The table lists the mean nearest-neighbour distance and surface energy of 11 films with (11-20) faces, calculated with PET-OMat-S in UPET 0.3.1.

```
crystal           crystal structure    film  mean nearest-neighbour distance (Å)  surface energy (J/m²)
Na2PtC2(11-20)                P-3m1   6.8 Å                               1.9215                    0.4
Co2NiSi6(11-20)               P-3m1   3.8 Å                               2.2904                    1.5
Zr2AlC(11-20)              P6_3/mmc   6.5 Å                               2.2969                    1.7
AlIn2Sb2N(11-20)               P3m1   4.1 Å                               2.3443                    0.1
NiCu(11-20)                    R-3m   3.8 Å                               2.3963                    2.1
CoPd(11-20)                 WC type   4.0 Å                               2.4222                    1.8
Ga5As4P(11-20)                  R3m   8.1 Å                               2.4369                    0.6
MnBi(11-20)               NiAs type   4.2 Å                               2.7663                    0.6
KNaCl2(11-20)                  R-3m   8.5 Å                               2.8213                    0.2
Ag3Au(11-20)                   R-3m   4.4 Å                               2.8390                    0.9
Sb3Te2(11-20)                  R-3m  10.5 Å                               2.9710                    0.4
```

Sb3Te2(11-20) has the largest mean nearest-neighbour distance in the table (2.9710 Å), and Na2PtC2(11-20) has the smallest mean nearest-neighbour distance (1.9215 Å). The data give no consistent trend linking mean nearest-neighbour distance to surface energy.